# Crystals that contain arsenic: effective electron mass and effective hole mass

For 9 crystals that contain arsenic, we calculated the effective electron mass and effective hole mass with PBE in GPAW with local orbitals, and the results are collected in the table below. Prior to these calculations, all structures were relaxed with PBEsol.

```
crystal	structure	electron mass (mₑ)	hole mass (mₑ)
ZrCoAs	half-Heusler	2.242	1.19
TaCu3As2I2	Cc	1.341	0.58
Fe4Sb3AsS4	P1	1.008	1.00
TaPb2AsO6	Amm2	0.419	0.35
Al2In2AsP3	Pm	0.322	0.22
Al4AsP3	P-4m2	0.303	0.32
ScAlIn2As4	P3m1	0.083	0.21
Ga2In2AsP3	Pm	0.057	0.12
Al3Ga4InAs8	R3m	0.051	0.12
```

A mean effective hole mass of 0.17 mₑ is found for the 4 crystals that contain indium, and one of 0.69 mₑ for all others. There is a clear tendency for the effective electron mass to be larger in crystals whose effective hole mass is larger. For Fe4Sb3AsS4 and TaCu3As2I2, the trend does not hold: the effective hole mass is 1.00 mₑ for Fe4Sb3AsS4 and 0.58 mₑ for TaCu3As2I2, whereas the effective electron mass is 1.008 mₑ and 1.341 mₑ, respectively, so the effective electron mass of Fe4Sb3AsS4 is smaller.